Calculated substitution energy and distance to the site's neighbours of point defects in crystals that contain tantalum

Below, the substitution energy and distance to the site's neighbours are listed for 7 point defects in crystals that contain tantalum. These values were obtained from calculations with PBEsol in VASP.

```
crystal   crystal structure                             defect  substitution energy (eV)  mean distance to neighbours (Å)
Ta6AgAu                Pm-3         Cu-doped, cell of 32 atoms                    −0.525                           2.8212
TaSeS                     –  Br-doped, sheet, cell of 36 atoms                    −0.339                           2.7071
TaTeF2               P4/mmm         Sb-doped, cell of 32 atoms                     0.598                           2.6935
TiTaRu2              P4/mmm         Nb-doped, cell of 32 atoms                     1.336                           2.6627
Ta2S5                  Pmmn          W-doped, cell of 28 atoms                     1.528                           2.3130
MgTa2O6            P4_2/mnm         Ti-doped, cell of 36 atoms                     1.925                           1.9661
TaCr3CN3               P3m1         Si-doped, cell of 32 atoms                     2.483                           2.3086
```

Of all crystals listed, Si-doped TaCr3CN3 has the highest substitution energy, at 2.483 eV, and Cu-doped Ta6AgAu the lowest, at −0.525 eV. The substitution energy and the distance to the site's neighbours broadly run in opposite directions: the crystals with a higher substitution energy mostly have a smaller distance to the site's neighbours. An exception is seen with Si-doped TaCr3CN3 and Ti-doped MgTa2O6: Si-doped TaCr3CN3 has the higher substitution energy (2.483 eV against 1.925 eV), yet its distance to the site's neighbours (2.3086 Å) is larger than that of Ti-doped MgTa2O6 (1.9661 Å). All defects are neutral, and the energies given are for atoms exchanged with the pure elements.